The table below lists the minimum direct gap, mean nearest-neighbour distance and density of 15 crystals that contain calcium, calculated with PBEsol in VASP.

| crystal | minimum direct gap (eV) | mean nearest-neighbour distance (Å) | density (g/cm³) |
|---|---|---|---|
| Sr2CaF6 (Immm) | 6.974 | 2.40 | 4.03 |
| K3Ca2Cl7 (I4/mmm) | 4.912 | 2.79 | 2.02 |
| CaTlF3 (cubic perovskite) | 4.327 | 2.40 | 5.76 |
| BaCaI2F2 (R3m) | 3.460 | 2.72 | 4.46 |
| CaZnW2O8 (P2) | 3.259 | 1.90 | 6.94 |
| CaMgCl4 (P4/mmm) | 3.235 | 2.77 | 2.54 |
| CaTeO3 (P2_1/m) | 2.759 | 2.02 | 4.69 |
| SrCaHfPbO6 (F-43m) | 2.644 | 2.22 | 7.13 |
| NaCaAs (P4/nmm) | 1.270 | 2.87 | 2.59 |
| CaTi2ZnO6 (P4/mmm) | 1.105 | 2.06 | 4.42 |
| Ca3In2P4 (Pnnm) | 0.701 | 2.67 | 3.76 |
| Ca2MgZnI2N2 (Cmm2) | 0.633 | 2.27 | 3.87 |
| Ca3SbP (Pmm2) | 0.342 | 2.90 | 2.69 |
| CaCu2GeSe4 (I-4) | 0.263 | 2.46 | 4.81 |
| Ca6P2TeC (P4/mmm) | 0.156 | 2.84 | 2.53 |

- There is a broad tendency for a higher density to go with a smaller mean nearest-neighbour distance.
- For CaTlF3 and CaTi2ZnO6 the pattern is reversed: CaTlF3 has the higher density (5.76 g/cm³ vs 4.42 g/cm³) but the larger mean nearest-neighbour distance (2.40 Å vs 2.06 Å).
- The comparison of BaCaI2F2 with Ca2MgZnI2N2 also runs counter to the trend. With 4.46 g/cm³, BaCaI2F2 has the higher density (the value for Ca2MgZnI2N2 is 3.87 g/cm³), but its mean nearest-neighbour distance of 2.72 Å is larger than the 2.27 Å obtained for Ca2MgZnI2N2.
- In terms of mean nearest-neighbour distance, the extremes are Ca3SbP (2.90 Å) and CaZnW2O8 (1.90 Å).
- A near-identical density, 4.46 g/cm³ for BaCaI2F2 and 4.42 g/cm³ for CaTi2ZnO6, does not bring a similar mean nearest-neighbour distance. The values are 2.72 Å and 2.06 Å.